The table below lists the density and mean nearest-neighbour distance of 7 crystals of space group Fm-3c, which I calculated with PBEsol in VASP 6.6.1. Mean atomic masses are taken from the formulas, not from the calculations.

```
crystal  mean atomic mass (u)  density (g/cm³)  mean nearest-neighbour distance (Å)
CsCd13                  113.9            8.087                                2.956
NaCd13                  106.0            7.713                                2.925
KZn13                    63.5            6.649                                2.617
NaZn13                   62.4            6.645                                2.595
SrZn13                   67.0            7.136                                2.594
LiZn13                   61.2            6.588                                2.582
MgZn13                   62.4            6.735                                2.576
```

In general, a higher mean atomic mass goes with a larger mean nearest-neighbour distance in this set, with some exceptions. One exception is SrZn13: its mean atomic mass is higher than that of KZn13 (67.0 u against 63.5 u), yet its mean nearest-neighbour distance is smaller (2.594 Å against 2.617 Å). No crystal in the table exceeds CsCd13 in mean nearest-neighbour distance (2.956 Å), and none falls below MgZn13 (2.576 Å).